## Table of minimum optical phonon frequency, elastic constant C11, shear modulus and elastic constant C12: crystals that contain silicon

The minimum optical phonon frequency, elastic constant C11, shear modulus and elastic constant C12 below were calculated for 10 crystals that contain silicon with SevenNet-l3i5, using SevenNet 0.13.0.

| crystal | min. optical phonon at Γ (cm⁻¹) | C11 (GPa) | shear modulus (GPa) | C12 (GPa) |
|---|---|---|---|---|
| TiZn2SiO6 (P4/mmm) | −325 | 338.06 | 80.5 | 174.97 |
| SiGe3C2 (P6_3/mmc) | −154 | 193.85 | 27.2 | 97.19 |
| SnSiO4 (F-43m) | −116 | 112.89 | 21.0 | 91.06 |
| PdPtSi (P-62m) | 34 | 235.27 | 27.9 | 198.45 |
| NiPtRu2Si8 (R3m) | 50 | 166.74 | 18.5 | 136.48 |
| Ti5AlSiC3 (R3m) | 74 | 280.05 | 87.2 | 105.71 |
| Ti2Co2NiSi4 (P3m1) | 91 | 199.23 | 32.6 | 141.82 |
| MgSiP2 (I-42d) | 121 | 103.26 | 28.8 | 53.95 |
| NbCoSi (half-Heusler) | 217 | 240.98 | 33.9 | 150.51 |
| CoSi2 (fluorite) | 286 | 202.64 | 33.0 | 171.60 |

The highest elastic constant C12 belongs to PdPtSi (198.45 GPa), the lowest to MgSiP2 (53.95 GPa). Crystals with a higher elastic constant C12 mostly have a higher elastic constant C11 as well. Against this tendency, the elastic constant C12 of CoSi2 exceeds that of Ti5AlSiC3 (171.60 GPa against 105.71 GPa), while its elastic constant C11 is lower: 202.64 GPa against 280.05 GPa. With almost equal elastic constants C12, 174.97 GPa and 171.60 GPa, TiZn2SiO6 and CoSi2 still differ clearly in elastic constant C11: 338.06 GPa against 202.64 GPa. In this table, a frequency below zero marks an imaginary mode and thus a structure that is not stable in this form.